Crystals of space group P-62m: elastic constant C44 and formation energy

Calculations with PET-OMat-S, performed in UPET, yield the elastic constant C44 and formation energy of the 8 crystals of space group P-62m listed below.

| crystal | C44 (GPa) | formation energy (eV/atom) |
|---|---|---|
| PdIrSi | 89.34 | −0.562 |
| ZrHfSn | 65.22 | −0.404 |
| Lu3Sc5Se | 37.61 | −0.340 |
| NiReP | 81.32 | −0.277 |
| Li6CoSb2 | 6.37 | −0.178 |
| LiMg10Pb | 14.74 | −0.021 |
| Mg10ZnPb | 10.61 | −0.006 |
| Cs3NbAl2Ge3 | 9.12 | 0.161 |

The formation energy ranges from −0.562 eV/atom for PdIrSi to 0.161 eV/atom for Cs3NbAl2Ge3. Crystals with a higher formation energy tend to have a lower elastic constant C44. The tendency does not hold for Mg10ZnPb and Li6CoSb2. With a formation energy of −0.006 eV/atom, Mg10ZnPb exceeds Li6CoSb2 (−0.178 eV/atom), but the elastic constant C44 of Mg10ZnPb, 10.61 GPa, is higher than that of Li6CoSb2, 6.37 GPa.